The mean nearest-neighbour distance, Debye temperature and density shown for the following 14 crystals of space group R3m were obtained by calculation, with MACE-MPA-0 as the method and MACE as the code.

| crystal | mean nearest-neighbour distance (Å) | elastic Debye temperature (K) | density (g/cm³) |
|---|---|---|---|
| Mg2TeSe | 2.6602 | 219.56 | 3.46 |
| CsScPBr | 2.9533 | 209.95 | 3.88 |
| Ti7NbC4 | 2.1081 | 479.52 | 4.90 |
| Zn3Cd2Se4S | 2.4884 | 225.04 | 5.01 |
| MgGa2O4 | 1.9552 | 578.62 | 5.07 |
| In5P3N2 | 2.3382 | 286.06 | 5.26 |
| MgAlGa3CdO8 | 1.9857 | 523.30 | 5.36 |
| ZnCuO2 | 1.9807 | 300.34 | 5.53 |
| HfTi2V2N5 | 2.1120 | 611.51 | 7.62 |
| LaLuBiSb | 3.1447 | 197.21 | 8.24 |
| HfTi2Nb2N5 | 2.1795 | 583.02 | 8.34 |
| HfVCN | 2.1594 | 549.48 | 10.06 |
| HfTi2Ta2N5 | 2.1725 | 442.05 | 11.17 |
| Ta2Co7Mo4 | 2.4859 | 396.09 | 11.42 |

On the whole, the mean nearest-neighbour distance and the Debye temperature move in opposite directions: a larger mean nearest-neighbour distance mostly goes with a lower Debye temperature. Compare HfTi2Nb2N5 with ZnCuO2: the mean nearest-neighbour distance is 2.1795 Å for HfTi2Nb2N5 and 1.9807 Å for ZnCuO2, so HfTi2Nb2N5 has the larger mean nearest-neighbour distance. Its Debye temperature, however, is higher, 583.02 K against 300.34 K. The Debye temperature ranges from 197.21 K for LaLuBiSb to 611.51 K for HfTi2V2N5.